This page collects the band gap and mean nearest-neighbour distance of 7 crystals that contain selenium, as calculated with MS1 in VASP. The mean atomic mass was worked out from the formula of each crystal, not from the calculations.

| crystal | structure | mean atomic mass (u) | band gap (eV) | mean nearest-neighbour distance (Å) |
|---|---|---|---|---|
| Ga2Cu2Se3S | C2 | 66.9 | 0.54 | 2.3425 |
| MgGa2Te3Se | P1 | 89.4 | 1.88 | 2.5511 |
| BeCdTeSe | P3m1 | 82.0 | 1.67 | 2.3963 |
| BiSbSeO2 | Cmmm | 88.3 | 0.00 | 2.4433 |
| MgGa2Se4 | I-4 | 68.5 | 2.42 | 2.4502 |
| In2Se3 | C2/m | 93.3 | 0.00 | 2.6289 |
| ZnBeTeSe | P3m1 | 70.2 | 1.77 | 2.3496 |

- There is a general tendency here: where the mean nearest-neighbour distance is larger, the mean atomic mass is usually higher as well.
- Comparing MgGa2Se4 and BeCdTeSe shows an exception. The mean nearest-neighbour distance is larger for MgGa2Se4 (2.4502 Å) than for BeCdTeSe (2.3963 Å). The mean atomic mass, however, is lower for MgGa2Se4 (68.5 u) than for BeCdTeSe (82.0 u).
- BiSbSeO2 and MgGa2Se4 have almost the same mean nearest-neighbour distance (2.4433 Å and 2.4502 Å), but their mean atomic mass differs clearly: 88.3 u against 68.5 u.